The volume per atom, band gap, formation energy and density of states near the Fermi level of crystals that contain yttrium

What follows is a table of 12 crystals that contain yttrium with their volume per atom, band gap, formation energy and density of states near the Fermi level, each value calculated with LDA in VASP. Calculations like these leave open whether all of the crystals can be made, and some have so far only been described on paper.

\begin{tabular}{lrrrrr}
\hline
crystal & structure & volume per atom (Å³) & band gap (eV) & formation energy (eV/atom) & DOS within 0.2 eV of the Fermi level (states/eV per atom) \\
\hline
YIr2Si2 & I4/mmm & 15.975 & 0.00 & -1.134 & 0.34 \\
YNiBC & P4/nmm & 11.505 & 0.00 & -0.583 & 0.19 \\
YSc2N3 & I4/mmm & 12.036 & 0.00 & -2.177 & 0.03 \\
YCu4Pt & F-43m & 13.605 & 0.00 & -0.414 & 0.59 \\
Y3MgN & Pm-3m & 21.759 & 0.00 & -0.889 & 1.01 \\
YInPt & P-62m & 20.595 & 0.00 & -1.062 & 0.66 \\
KYAl8 & C2/m & 20.417 & 0.00 & -0.112 & 0.30 \\
YHfN2 & R-3m & 12.330 & 0.00 & -2.224 & 0.21 \\
LuY & WC type & 28.191 & 0.00 & 0.012 & 1.74 \\
YGaPt & P-62m & 18.610 & 0.00 & -1.126 & 0.66 \\
YCoTeSe & P3m1 & 19.573 & 0.00 & -0.896 & 0.68 \\
YScB2N4 & P2/m & 9.577 & 0.00 & -0.647 & 0.11 \\
\hline
\end{tabular}

The volume per atom follows the density of states near the Fermi level fairly well, in the sense that crystals whose density of states near the Fermi level is higher mostly have a larger volume per atom too. YCu4Pt and KYAl8 go against the trend. With a density of states near the Fermi level of 0.59 states/eV per atom, YCu4Pt lies above KYAl8 at 0.30 states/eV per atom, while its volume per atom is smaller, at 13.605 Å³ against 20.417 Å³. Of all the crystals in the table, LuY has the largest volume per atom, at 28.191 Å³, while YScB2N4 has the smallest, at 9.577 Å³.